**Maximum atomic spin moment and maximum gap near the Fermi level in a set of point defects in crystals that contain bromine**

Below are 9 point defects in crystals that contain bromine. Their maximum atomic spin moment and maximum gap near the Fermi level come from r2SCAN+rVV10 calculations carried out in VASP 6.6.1. The geometries come from an earlier relaxation with PBE+D3(BJ).

<table>
<tr><th>crystal</th><th>crystal structure</th><th>defect</th><th>max. spin moment of an atom (μB)</th><th>max. gap near the Fermi level (eV)</th></tr>
<tr><td>NiBr2</td><td>R-3m</td><td>25% In</td><td>1.359</td><td>1.541</td></tr>
<tr><td>BeBr2</td><td>Ibam</td><td>Se-doped, cell of 30 atoms</td><td>0.511</td><td>4.045</td></tr>
<tr><td>MgCdI2Br2</td><td>Pmm2</td><td>25% Te</td><td>0.472</td><td>1.819</td></tr>
<tr><td>BiBr3</td><td>P-31m</td><td>5.56% Te</td><td>0.468</td><td>1.296</td></tr>
<tr><td>Bi2BrClO2</td><td>Imma</td><td>Pb-doped, cell of 24 atoms</td><td>0.184</td><td>2.343</td></tr>
<tr><td>Sb4S4I3Br</td><td>Pm</td><td>As-doped, cell of 24 atoms</td><td>0.180</td><td>1.041</td></tr>
<tr><td>SbSBr</td><td>Pnma</td><td>Sb vacancy, cell of 23 atoms</td><td>0.159</td><td>0.783</td></tr>
<tr><td>Sn2I3Br</td><td>P3m1</td><td>Sn vacancy (next to 6 I), cell of 23 atoms</td><td>0.142</td><td>1.756</td></tr>
<tr><td>InBrO</td><td>Pmmn</td><td>Cd-doped, cell of 24 atoms</td><td>0.132</td><td>2.489</td></tr>
</table>

In this table, the maximum atomic spin moment and the maximum gap near the Fermi level show no clear relation. NiBr2 with 25% In has the largest maximum atomic spin moment in the table, 1.359 μB, and Cd-doped InBrO the smallest, 0.132 μB.